For 18 crystals that contain oxygen, the table gives the band gaps. These are calculated values, obtained with PBEsol in Quantum ESPRESSO. The mean atomic mass is fixed by the composition, so it is given here without any calculation.

```
crystal                    mean atomic mass (u)  band gap (eV)
SrCaTi2O6 (Imm2)                           31.9           2.20
LaAlPbO4 (I4mm)                            62.4           2.35
GaBiO3 (cubic perovskite)                  65.3           1.29
LiMoO2 (R-3m)                              33.7           0.00
NbRuO4 (Pmn2_1)                            43.0           0.00
ZnCd3Se4O12 (P-1)                          45.5           3.24
CaLaScO4 (I4mm)                            41.1           2.37
Sc2HfGeO7 (Cm)                             41.2           4.44
NaLiCrO4 (Cmcm)                            20.8           2.63
ZrTiGe2O8 (I-4m2)                          34.4           2.87
KAgO2 (P2_1/c)                             44.7           0.54
Zn3CdSe4O12 (P-1)                          40.8           3.41
La3YO6 (P3m1)                              60.2           3.86
KSrZrNbO6 (P4_2/mmc)                       40.7           2.33
Ba2Bi2Se3O2 (C2/m)                        106.8           1.27
Mg4CdCoO6 (P-3m1)                          30.4           0.00
K2CuAuO4 (Amm2)                            50.3           0.58
Ca6Ti2CoPdO12 (R32)                        31.5           0.00
```

The mean atomic mass and the band gap do not appear to be related in any clear way here. Although Sc2HfGeO7 and KSrZrNbO6 are nearly equal in mean atomic mass, at 41.2 u and 40.7 u, they differ clearly in band gap, at 4.44 eV and 2.33 eV.